# Formation energies of crystals of space group Cmcm that contain nitrogen

We calculated the formation energies of 11 crystals of space group Cmcm that contain nitrogen with PBEsol, using VASP 6.6.1, and collect the values below. The mean atomic mass is not a result of the calculations. It follows directly from the formula.

| crystal | formation energy (eV/atom) | mean atomic mass (u) |
|---|---|---|
| SrCaZnN2 | -0.7101 | 44 |
| Ti2NbN3 | -1.7125 | 38 |
| Ta3GeN | -0.7430 | 126 |
| VPb3N3 | 0.1791 | 102 |
| FeCN2 | 0.1591 | 24 |
| ScHf3N | -0.8044 | 119 |
| YSc3GaN5 | -1.5694 | 36 |
| LaFe2AsN | -0.8294 | 68 |
| Hf2NbN3 | -1.7345 | 82 |
| YSc2In2N5 | -1.0908 | 48 |
| LiTi2N3 | -1.4936 | 24 |

The formation energy and the mean atomic mass show no clear relation in this table. Ti2NbN3 and Hf2NbN3 have nearly the same formation energy, -1.7125 eV/atom and -1.7345 eV/atom, but clearly different mean atomic masses, 38 u and 82 u. The formation energy spans from -1.7345 eV/atom for Hf2NbN3 to 0.1791 eV/atom for VPb3N3.

Some of these crystals exist only on paper, and calculations like these cannot show which of them can be made.